Each row gives one of 10 films that contain palladium, with the work function and density of states near the Fermi level calculated with PBE in CP2K 2026.2. Relaxation of the crystal structures was done first, with PBEsol.

| crystal | crystal structure | film | work function (eV) | DOS within 0.2 eV of the Fermi level (states/eV per atom) |
|---|---|---|---|---|
| MgPd3(111) | Cu3Au type | 4.5 Å | 4.6 | 0.99 |
| ZnAlPd(110) | half-Heusler | 6.2 Å | 4.2 | 0.36 |
| PdSi(010) | Pnma | 10.4 Å | 4.6 | 0.34 |
| NiPd2IrGe2(100) | P4/nmm | 5.6 Å | 4.8 | 0.56 |
| LaPd2Ge2(100) | I4/mmm | 4.3 Å | 3.8 | 0.83 |
| Sc2CdPd2Sb(110) | – | 9 Å, Cd at the surface | 3.8 | 0.55 |
| Zn2PdPt(110) | Pmmm | 4.4 Å | 4.7 | 0.28 |
| Pd3P(010) | Pnma | 7.4 Å | 4.6 | 0.38 |
| Pd2TeSe3(100) | P2_1 | 12.6 Å | 4.7 | 0.48 |
| PdIr(10-11) | R-3m | 7.1 Å | 5.1 | 1.34 |

Of the crystals listed, PdIr(10-11) has the highest density of states near the Fermi level, at 1.34 states/eV per atom, and Zn2PdPt(110) the lowest, at 0.28 states/eV per atom. No clear link between the work function and the density of states near the Fermi level appears in these data.